### Computed minimum direct gap and ionisation energy of films that contain gallium

The table lists the minimum direct gap and ionisation energy of 9 films that contain gallium. All values were calculated with PBE in GPAW 26.7.0. The structures used here had first been relaxed with r2SCAN.

```
crystal           crystal structure    film  minimum direct gap (eV)  ionisation energy (eV)
GaP(110)                zinc blende   5.8 Å                     0.81                     5.4
AlGa3P2N2(010)                   Cm   8.8 Å                     1.56                     5.3
Al4GaAs5(010)                    Cm   8.0 Å                     1.44                     5.3
Al2GaAs3(010)                  Imm2   6.1 Å                     0.71                     5.1
AlGaInAs3(11-20)               P3m1   8.2 Å                     1.39                     5.0
Al2GaSb2As(010)                Imm2   6.4 Å                     0.48                     5.0
AlGa2SbAs2(100)               I-4m2   8.2 Å                     0.87                     4.8
Ga3Sb2As(010)                  Imm2  12.7 Å                     0.46                     4.6
Ga3Sb2P(010)                   Imm2  18.7 Å                     0.39                     4.4
```

A higher ionisation energy tended to go with a larger minimum direct gap in this table. An example that did not follow was GaP(110) against AlGaInAs3(11-20). The ionisation energy was 5.4 eV for GaP(110) and 5.0 eV for AlGaInAs3(11-20), yet the minimum direct gap of GaP(110) (0.81 eV) was smaller than that of AlGaInAs3(11-20) (1.39 eV). Likewise, Al2GaAs3(010) had a higher ionisation energy than AlGa2SbAs2(100), 5.1 eV compared with 4.8 eV. Its minimum direct gap, at 0.71 eV, was nevertheless smaller than the 0.87 eV recorded for AlGa2SbAs2(100). Of all entries, GaP(110) had the highest ionisation energy, at 5.4 eV, and Ga3Sb2P(010) the lowest, at 4.4 eV.